Work function and density of states near the Fermi level of films that contain germanium

This table covers 8 films that contain germanium. It shows work function and density of states near the Fermi level. Each value is an LDA result from VASP. Each crystal structure was first relaxed with r2SCAN, then used in these calculations.

```
crystal        crystal structure    film  work function (eV)  DOS within 0.2 eV of the Fermi level (states/eV per atom)
CaNiGe(100)               P4/nmm   8.3 Å                3.50                                                       0.71
TiNiSiGe(100)             Pmn2_1   3.8 Å                4.81                                                       0.67
CaSiGe(11-20)                R3m  11.7 Å                3.32                                                       0.28
NiPdGe2(100)              Pmn2_1   5.3 Å                4.68                                                       0.45
TiSiGe(001)                 P2/c   4.2 Å                4.15                                                       0.58
LaRhGe3(100)                I4mm   4.4 Å                4.43                                                       0.70
Ti2SiGe(100)              Pmn2_1   5.5 Å                4.31                                                       0.60
VWGe4(110)                  C2/m   6.1 Å                4.91                                                       0.56
```

Of all the crystals here, VWGe4(110) has the largest work function. Its value is 4.91 eV. The smallest work function is that of CaSiGe(11-20), 3.32 eV. No clear link between work function and density of states near the Fermi level appears here.